Results for point defects in crystals that contain silver: density of states near the Fermi level, distance to the site's neighbours and change in volume per atom

Calculations with r2SCAN in VASP 6.6.1 provide the density of states near the Fermi level, distance to the site's neighbours and change in volume per atom of 6 point defects in crystals that contain silver, which are set out in the table below.

| crystal | crystal structure | defect | DOS within 0.4 eV of the Fermi level (states/eV per atom) | mean distance to neighbours (Å) | change in volume (%) |
|---|---|---|---|---|---|
| Ag2F | CdI2 type | Bi-doped, cell of 27 atoms | 0.148 | 2.652 | 3.178 |
| InAgSe2 | P3m1 | Te-doped, cell of 36 atoms | 0.175 | 2.703 | 1.155 |
| Ag | R-3m | 8.33% Au | 0.268 | 2.908 | 0.145 |
| Cu2AgSn | P-6m2 | In-doped, cell of 32 atoms | 0.388 | 2.701 | 0.171 |
| Ag2O | CdI2 type | Hg-doped, cell of 27 atoms | 0.497 | 2.334 | 1.020 |
| NiAg2Sn | P4/nmm | 25% Cd | 0.381 | 2.941 | 2.740 |

No clear relation between the distance to the site's neighbours and the density of states near the Fermi level emerges from these results.